We calculated shear modulus, density, bulk modulus and volume per atom for 19 crystals that contain cobalt. All values come from MACE-MPA-0 calculations carried out in MACE 0.3.16. Whether every crystal considered here can be made is not something these calculations can establish, and some exist only on paper.

\begin{tabular}{lrrrr}
\hline
crystal & shear modulus (GPa) & density (g/cm³) & bulk modulus (GPa) & volume per atom (Å³) \\
\hline
Ce2InCoAg (Pmc2\_1) & 21.6 & 8.14 & 65.62 & 22.910 \\
CaCoPdAs2 (I-4m2) & 23.1 & 6.57 & 72.57 & 17.969 \\
CoNiSiS4 (Cm) & 33.7 & 3.99 & 70.56 & 16.295 \\
HfCoSiGe (Pm) & 45.9 & 8.87 & 102.32 & 15.822 \\
AlCoGe (Imma) & 37.4 & 5.91 & 126.53 & 14.851 \\
TiAl2Co (P4/mmm) & 82.9 & 4.77 & 149.16 & 13.992 \\
CoNiWSi6 (P3m1) & 41.6 & 6.25 & 158.59 & 13.881 \\
Co4PtSi10 (C2/m) & 50.9 & 5.81 & 170.31 & 13.569 \\
HfTa2NbCo6Ge2 (P3m1) & 86.6 & 11.71 & 198.53 & 13.376 \\
MnCo4Pd2Pt (Pmmm) & 85.8 & 11.02 & 173.51 & 13.155 \\
Co3Pd2 (R-3m) & 88.0 & 9.95 & 181.12 & 13.010 \\
MgCoO2 (Ama2) & 38.3 & 3.76 & 106.77 & 12.722 \\
Al7Co2Ni5 (P2/m) & 79.8 & 5.99 & 175.14 & 11.895 \\
Co2W2BAs (Pmn2\_1) & 111.5 & 13.52 & 306.56 & 11.694 \\
FeCo2Si (Heusler) & 83.0 & 7.57 & 232.76 & 11.066 \\
Fe2Co6NiSi3 (I4/mmm) & 72.4 & 7.68 & 233.05 & 10.956 \\
Co3Ni (P2/m) & 98.3 & 8.98 & 209.71 & 10.884 \\
FeCo2Mo3B3 (Amm2) & 125.3 & 8.96 & 311.72 & 10.174 \\
CoNi2B3 (Cmcm) & 109.8 & 7.32 & 254.64 & 7.897 \\
\hline
\end{tabular}

There is a general tendency for a higher bulk modulus to go with a higher shear modulus. A departure from this pattern is seen for Fe2Co6NiSi3 and MnCo4Pd2Pt. Their bulk moduli are 233.05 GPa and 173.51 GPa, so Fe2Co6NiSi3 has the higher bulk modulus, but the shear moduli are 72.4 GPa and 85.8 GPa, so the shear modulus of Fe2Co6NiSi3 is lower. Among these crystals, FeCo2Mo3B3 has the highest shear modulus, 125.3 GPa, and Ce2InCoAg has the lowest, 21.6 GPa.